Table of Fermi velocity and density of states near the Fermi level for crystals of space group Pmmm that contain silicon

We ran SCAN calculations in VASP on 7 crystals of space group Pmmm that contain silicon, and the table shows the resulting Fermi velocity and density of states near the Fermi level. The crystal structures used here had been relaxed beforehand with PBEsol. Note on the columns: the mean atomic mass follows from the formula alone and does not depend on the calculations.

```
crystal  mean Fermi velocity (×10⁵ m/s)  mean atomic mass (u)  DOS within 0.2 eV of the Fermi level (states/eV per atom)
HfTaSi2                           6.448                103.90                                                        0.5
HfPtSi2                           6.036                107.44                                                        0.5
TiPtSi2                           4.888                 74.78                                                        0.5
NbNiSi2                           4.563                 51.94                                                        0.5
ZrTaSi2                           6.266                 82.09                                                        0.5
NbPtSi2                           5.039                 86.04                                                        0.6
ZrNbSi2                           5.639                 60.08                                                        0.5
```

As a rule of thumb for this table, a higher Fermi velocity goes along with a higher mean atomic mass, though not in every case. The tendency does not hold for HfTaSi2 and HfPtSi2. Although the Fermi velocity of HfTaSi2 is higher (6.448 ×10⁵ m/s against 6.036 ×10⁵ m/s), its mean atomic mass is lower than that of HfPtSi2 (103.90 u against 107.44 u).

Looking at the Fermi velocity, the values span from 4.563 ×10⁵ m/s for NbNiSi2 to 6.448 ×10⁵ m/s for HfTaSi2. Averaged over the 3 crystals that contain niobium, the Fermi velocity is 5.080 ×10⁵ m/s, compared with 5.909 ×10⁵ m/s for the rest.